# Results for crystals of three elements: density and Young's modulus

Listed below are the density and Young's modulus of 11 crystals of three elements. All values were calculated at the PBE level, with VASP 6.6.1 used throughout.

```
crystal      structure  density (g/cm³)  Young's modulus (GPa)
Cs3KCl4          Pm-3m              2.9                  16.96
Ba2Se3S             P1              4.6                  33.19
GePbSe2         P4/mmm              6.8                  79.60
ScRh3B           Pm-3m              8.7                 253.73
Mg3Zn2O5          Immm              4.8                 221.12
Si3Pb2C5            C2              7.0                 286.19
Na3LiCl4         P-43m              1.6                  11.47
GaIn3As4         P-43m              5.3                  70.87
CaMgSi    half-Heusler              2.0                  72.46
PtIrW2            Pmm2             20.4                 453.36
GaIn2Sb3         I-4m2              5.4                  53.16
```

The highest Young's modulus in the table is found for PtIrW2 (453.36 GPa), and the lowest for Na3LiCl4 (11.47 GPa). A tendency is observed for the density to be higher where the Young's modulus is higher. A departure from this tendency is seen for Mg3Zn2O5 and GaIn2Sb3. Although the Young's modulus of Mg3Zn2O5 (221.12 GPa) is higher than that of GaIn2Sb3 (53.16 GPa), its density is lower, at 4.8 g/cm³ against 5.4 g/cm³.